**Calculated mean nearest-neighbour distance and surface energy for films with (100) faces**

I ran PET-OMAD-S calculations in UPET 0.3.1 on 11 films with (100) faces, and the table below collects their mean nearest-neighbour distance and surface energy.

```
crystal          crystal structure    film  mean nearest-neighbour distance (Å)  surface energy (J/m²)
InCuAg2(100)                 I-4m2   8.1 Å                                 2.74                    1.1
BiAs(100)                     C2/m  10.8 Å                                 2.69                    0.2
ZnTl2GeSe4(100)              I-42m  11.9 Å                                 2.60                    0.2
HfPtGe2(100)                Pmn2_1   7.6 Å                                 2.58                    1.4
ZrSi(100)                     Pnma   7.0 Å                                 2.56                    2.4
TiPtSi2(100)                Pmn2_1   6.0 Å                                 2.48                    1.3
PtGe(100)                     Pnma  11.5 Å                                 2.48                    1.5
PtGe2(100)                    Pnnm   5.8 Å                                 2.44                    1.6
NiPtSi2(100)                Pmn2_1  14.0 Å                                 2.32                    1.8
Nb2C(100)                     Pnma  16.3 Å                                 2.15                    3.0
Nb4N3(100)                  I4/mmm   8.7 Å                                 2.12                    1.5
```

Where the surface energy is higher, the mean nearest-neighbour distance is usually smaller. I note an exception in ZrSi(100) and Nb4N3(100). The surface energy is 2.4 J/m² for ZrSi(100) and 1.5 J/m² for Nb4N3(100), and the mean nearest-neighbour distance is 2.56 Å and 2.12 Å, so the mean nearest-neighbour distance of ZrSi(100) is larger.